This section treats 12 crystals that contain tellurium. The table gives their elastic constant C13 and volume per atom, each computed with WC in SIESTA.

| crystal | C13 (GPa) | volume per atom (Å³) |
|---|---|---|
| Zn2TeSe (P3m1) | 41.5 | 25.15 |
| Zn2TeSe (R3m) | 37.6 | 25.81 |
| MgTe (NiAs type) | 28.4 | 26.50 |
| Cd3TeS2 (I-4m2) | 48.5 | 27.84 |
| Cu2HgSiTe4 (I-42m) | 45.1 | 28.01 |
| Hg3TeS2 (I-4m2) | 52.6 | 28.58 |
| AlAgTe2 (I-42d) | 45.5 | 30.05 |
| GaAgTe2 (I-42d) | 44.5 | 30.20 |
| Mg2TeSe (R3m) | 28.6 | 30.25 |
| HgPb2Te3 (P-3m1) | 41.0 | 31.51 |
| TlCuTe2 (P-4m2) | 38.0 | 31.63 |
| Hg2TeSe (R3m) | 37.3 | 32.09 |

Knowing the volume per atom of a crystal in this table tells little about its elastic constant C13. For the elastic constant C13, Hg3TeS2 marks the upper end of the table at 52.6 GPa, and MgTe marks the lower end at 28.4 GPa. A near match in volume per atom between AlAgTe2 (30.05 Å³) and Mg2TeSe (30.25 Å³) does not carry over to the elastic constant C13, which is 45.5 GPa for the one and 28.6 GPa for the other.